### Computed ionisation energy and mean nearest-neighbour distance of sheets that contain sulfur

For 10 sheets that contain sulfur, I calculated the ionisation energy and mean nearest-neighbour distance with rev-vdW-DF2 in VASP, and the results are in the table below.

| crystal | form | ionisation energy (eV) | mean nearest-neighbour distance (Å) |
|---|---|---|---|
| Bi2S3 | 3 layers | 6.21 | 2.79 |
| Ge2Sb2S5 | turned 180°, S over a deeper S | 5.57 | 2.69 |
| ZrS2 | 5 layers | 6.47 | 2.57 |
| ZrHfS4 | 2 layers | 6.52 | 2.55 |
| HfS2 | 3 layers | 6.49 | 2.54 |
| ZrHf4S10 | single layer | 6.52 | 2.54 |
| PtSn2S6 | 2 layers | 6.45 | 2.48 |
| PdPt3S8 | 2 layers | 6.12 | 2.40 |
| GaS | 2 layers | 6.09 | 2.35 |
| SnPS3 | 3 layers | 5.86 | 2.22 |

Of all the crystals here, Bi2S3 has the largest mean nearest-neighbour distance (2.79 Å) and SnPS3 the smallest (2.22 Å). The ionisation energy and the mean nearest-neighbour distance don't seem to be related in any clear way here.